**Volume per atom and formation energy for crystals of space group Cm that contain phosphorus**

We calculated the volume per atom and formation energy for 7 crystals of space group Cm that contain phosphorus with SevenNet-l3i5 in SevenNet 0.13.0, and the results are listed below.

| crystal | volume per atom (Å³) | formation energy (eV/atom) |
|---|---|---|
| GaInBiP | 29.506 | -0.093 |
| GaInSbP | 27.972 | -0.199 |
| Al6Sb3As2P | 26.466 | -0.312 |
| Al6Sb3AsP2 | 25.843 | -0.321 |
| GaInAsP | 25.035 | -0.303 |
| Ta2W2Mo2As5P | 16.732 | -0.299 |
| Y2TaPO8 | 11.880 | -2.827 |

As a general tendency, the volume per atom is larger where the formation energy is higher. Ta2W2Mo2As5P and Al6Sb3As2P go against this. With -0.299 eV/atom, Ta2W2Mo2As5P has the higher formation energy (for Al6Sb3As2P it is -0.312 eV/atom), but the volume per atom of Ta2W2Mo2As5P, 16.732 Å³, is smaller than that of Al6Sb3As2P, 26.466 Å³. The formation energy runs from -2.827 eV/atom for Y2TaPO8 up to -0.093 eV/atom for GaInBiP.

These results don't tell us which crystals can be made in practice. Some of the crystals here exist only on paper.